## Table of mean nearest-neighbour distance and minimum optical phonon frequency for crystals that contain selenium

The table below lists the mean nearest-neighbour distance and minimum optical phonon frequency of 12 crystals that contain selenium, calculated with PET-OMAD-S in UPET.

```
crystal       structure  mean nearest-neighbour distance (Å)  min. optical phonon at Γ (cm⁻¹)
NbCu3Se4          P-43m                               2.4298                             73.5
TeSe3            P4/mmm                               2.8604                             64.5
Na3PSe4           I-43m                               2.5040                             59.0
Mg3SeS2            P3m1                               2.4644                             47.4
GeSeS        I2_12_12_1                               2.2840                             47.2
ZnSe             P6_3mc                               2.4391                             43.4
RbAu3Se2          P-3m1                               2.6450                             36.4
GaAuSiSe4           I-4                               2.3589                             34.0
Au2HgSnSe3S          Cm                               2.4468                             28.0
Cd4TeSeS2            Pm                               2.5722                             25.9
ZnHg5SeS5            P2                               2.4610                             19.8
Ta3VSe10           Amm2                               2.3595                            -38.6
```

In this table, the minimum optical phonon frequency and the mean nearest-neighbour distance show no clear relation to each other. The mean nearest-neighbour distance ranges from 2.2840 Å for GeSeS to 2.8604 Å for TeSe3. In the table of phonon frequencies, a negative value stands for an imaginary frequency. It indicates that the structure is not stable in this form.